Data for films with (100) faces: surface energy and mean nearest-neighbour distance

I used UPET with PET-OMAD-S to calculate the surface energy and mean nearest-neighbour distance of 7 films with (100) faces. The table collects the results.

<table>
<tr><th>crystal</th><th>crystal structure</th><th>film</th><th>surface energy (J/m²)</th><th>mean nearest-neighbour distance (Å)</th></tr>
<tr><td>Ca2Au2Pb(100)</td><td>P4/mbm</td><td>11.7 Å</td><td>0.774</td><td>2.930</td></tr>
<tr><td>W5Mo(100)</td><td>C2/m</td><td>14.2 Å</td><td>4.292</td><td>2.673</td></tr>
<tr><td>MgZn2Te3(100)</td><td>Imm2</td><td>10.9 Å</td><td>0.316</td><td>2.626</td></tr>
<tr><td>Ti2SiGe(100)</td><td>C2/m</td><td>8.7 Å</td><td>1.141</td><td>2.605</td></tr>
<tr><td>AlCu(100)</td><td>C2/m</td><td>3.9 Å</td><td>1.456</td><td>2.431</td></tr>
<tr><td>Hf2TiN3(100)</td><td>C2/m</td><td>19.9 Å</td><td>1.588</td><td>2.158</td></tr>
<tr><td>TiWO4(100)</td><td>Cmmm</td><td>13.4 Å</td><td>1.106</td><td>1.911</td></tr>
</table>

The surface energy of W5Mo(100), 4.292 J/m², is the highest in the table, and that of MgZn2Te3(100), 0.316 J/m², is the lowest. In these data the surface energy shows no clear dependence on the mean nearest-neighbour distance.